Calculations with LDA in FLEUR MaX-R8.1 were carried out for 7 crystals of space group R-3m, and the resulting Fermi velocity and density of states near the Fermi level are tabulated below. All structures had been relaxed with rev-vdW-DF2 before the values were calculated. The mean atomic mass column follows directly from the formula, not from the calculations.

\begin{tabular}{lrrr}
\hline
crystal & mean Fermi velocity (×10⁵ m/s) & DOS within 0.2 eV of the Fermi level (states/eV per atom) & mean atomic mass (u) \\
\hline
FeCl2 & 1.36 & 0.839 & 42.25 \\
CuCl2 & 1.43 & 1.907 & 44.82 \\
TiGe & 3.73 & 0.979 & 60.25 \\
TaGe & 4.92 & 0.737 & 126.79 \\
PtTe & 7.70 & 0.489 & 161.34 \\
GePb & 9.73 & 0.463 & 139.91 \\
SiGe & 11.07 & 0.455 & 50.36 \\
\hline
\end{tabular}

A density of states near the Fermi level of 1.907 states/eV per atom is calculated for CuCl2, the highest value in the table. The lowest, 0.455 states/eV per atom, belongs to SiGe. A tendency is seen for the Fermi velocity to be lower in crystals whose density of states near the Fermi level is higher. An exception is CuCl2: its density of states near the Fermi level is higher than that of FeCl2 (1.907 states/eV per atom against 0.839 states/eV per atom), yet its Fermi velocity is higher (1.43 ×10⁵ m/s against 1.36 ×10⁵ m/s).